The following table collects the longitudinal speed of sound, Young's modulus and transverse speed of sound for 11 crystals that contain tellurium. Every entry comes from a calculation with PBEsol in VASP.

| crystal | structure | longitudinal speed of sound (km/s) | Young's modulus (GPa) | transverse speed of sound (km/s) |
|---|---|---|---|---|
| Hg2TeSe | R3m | 2.8 | 37.58 | 1.32 |
| Zn2CdHg2Te5 | Imm2 | 3.2 | 44.98 | 1.59 |
| CdHg3TeS3 | P3m1 | 3.2 | 38.18 | 1.40 |
| AlCdAgHgTe4 | I-4 | 3.3 | 42.10 | 1.59 |
| CdAg2SiTe4 | I-42m | 3.4 | 41.19 | 1.60 |
| ZnBeHgTe3 | P3m1 | 3.5 | 57.05 | 1.83 |
| ZnBeCdTe3 | Cc | 3.8 | 60.56 | 2.02 |
| Ge4Te3S | R3m | 3.8 | 71.23 | 2.23 |
| MgCd2TeS2 | P3m1 | 4.0 | 42.35 | 1.86 |
| Zn6TeS5 | P31m | 5.0 | 82.16 | 2.61 |
| ZnTeO4 | P2/c | 5.9 | 161.17 | 3.12 |

The highest longitudinal speed of sound in the table belongs to ZnTeO4 (5.9 km/s). The lowest belongs to Hg2TeSe (2.8 km/s). There is a clear tendency here: where the transverse speed of sound is higher, the longitudinal speed of sound is usually higher too. An exception appears with Ge4Te3S and MgCd2TeS2. Although Ge4Te3S has the higher transverse speed of sound (2.23 km/s against 1.86 km/s), its longitudinal speed of sound of 3.8 km/s is lower than the 4.0 km/s of MgCd2TeS2. The mean longitudinal speed of sound is 3.2 km/s for the 5 crystals that contain mercury and 4.3 km/s for those that do not.

Some of the crystals in this list exist only on paper. Calculations of this kind do not settle whether all of them can be made.